**Point defects in crystals that contain oxygen: maximum gap near the Fermi level, substitution energy and distance to the site's neighbours**

For 8 point defects in crystals that contain oxygen, the table gives the maximum gap near the Fermi level, substitution energy and distance to the site's neighbours that r2SCAN calculations in the unnamed code yield.

```
crystal   crystal structure                            defect  max. gap near the Fermi level (eV)  substitution energy (eV)  mean distance to neighbours (Å)
YGaO3                  Pnma        Al-doped, cell of 40 atoms                                5.02                    -3.103                             1.93
Cu2O                  Pn-3m        Ga-doped, cell of 24 atoms                                0.69                     0.174                             2.19
NbBr2O                    –  V-doped, sheet, cell of 32 atoms                                1.11                     0.894                             1.84
La2O3                 P-3m1         F-doped, cell of 30 atoms                                4.25                     0.929                             2.50
YScSi2O7                 C2        Al-doped, cell of 33 atoms                                4.73                     2.679                             1.75
Y2O3                   C2/m        Nb-doped, cell of 30 atoms                                3.11                     4.576                             2.31
TaNbO5                   Pm         N-doped, cell of 28 atoms                                1.32                     5.304                             1.99
BiVO4              I4_1/amd         P-doped, cell of 36 atoms                                1.07                     5.803                             2.22
```

We find no clear pattern between the substitution energy and the maximum gap near the Fermi level in these crystals. The smallest maximum gap near the Fermi level belongs to Ga-doped Cu2O (0.69 eV), the largest maximum gap near the Fermi level to Al-doped YGaO3 (5.02 eV). Splitting the table, we find a mean maximum gap near the Fermi level of 4.29 eV for the 3 crystals that contain yttrium and of 1.69 eV for all others.

The defects are neutral, and their energies refer to atoms exchanged with the pure elements.